# The formation energy, mean nearest-neighbour distance and maximum zone-centre phonon frequency without LO shift of crystals of space group P6_3mc

The following data cover 7 crystals of space group P6_3mc. Their formation energy, mean nearest-neighbour distance and maximum zone-centre phonon frequency without LO shift were calculated with PET-OMat-S, using UPET. Mean atomic masses are taken from the formulae and do not come from the calculations.

| crystal | formation energy (eV/atom) | mean nearest-neighbour distance (Å) | mean atomic mass (u) | max. phonon at Γ, no LO shift (cm⁻¹) |
|---|---|---|---|---|
| ZrC | -0.40 | 2.23 | 51.62 | 541 |
| ScAuC | 0.08 | 2.31 | 84.65 | 454 |
| ZnPbS2 | -0.53 | 2.49 | 84.17 | 304 |
| HfTaFe4 | -0.25 | 2.55 | 97.14 | 332 |
| Ge3Sn | 0.05 | 2.56 | 84.15 | 252 |
| CdPbSeS | -0.50 | 2.70 | 107.66 | 207 |
| KHgAs | -0.29 | 2.91 | 104.87 | 134 |

The mean nearest-neighbour distance ranges from 2.23 Å for ZrC to 2.91 Å for KHgAs. Crystals with a larger mean nearest-neighbour distance tend to have a lower maximum zone-centre phonon frequency without LO shift. The tendency does not hold for HfTaFe4 and ZnPbS2. Here the crystal with the larger mean nearest-neighbour distance, HfTaFe4 (2.55 Å against 2.49 Å), has the higher maximum zone-centre phonon frequency without LO shift (332 cm⁻¹ against 304 cm⁻¹).